Crystals of two elements and their mean nearest-neighbour distance and formation energy

The table below lists 9 crystals of two elements with their mean nearest-neighbour distance and formation energy. All values were calculated with PBEsol in VASP.

| crystal | mean nearest-neighbour distance (Å) | formation energy (eV/atom) |
|---|---|---|
| Ga3Ir (P4_2/mnm) | 2.45 | -0.354 |
| Al6Se7 (P2_1/m) | 2.53 | -0.646 |
| AlPd3 (I4/mcm) | 2.55 | -0.653 |
| TaRu (P4/mmm) | 2.73 | -0.285 |
| Nb7V (P2/m) | 2.74 | 0.025 |
| BiAs (wurtzite) | 2.79 | 0.136 |
| Si3Pb13 (P3m1) | 2.85 | 0.438 |
| SnTe2 (Fd-3m) | 2.98 | -0.092 |
| In4Te3 (R-3m) | 3.05 | -0.247 |

- The largest mean nearest-neighbour distance in the table belongs to In4Te3 (3.05 Å). The smallest mean nearest-neighbour distance belongs to Ga3Ir (2.45 Å).
- Crystals with a higher formation energy tend to have a larger mean nearest-neighbour distance as well, though not in every case.
- Compare BiAs with In4Te3: BiAs has a higher formation energy (0.136 eV/atom versus -0.247 eV/atom), and still its mean nearest-neighbour distance of 2.79 Å is smaller than the 3.05 Å of In4Te3.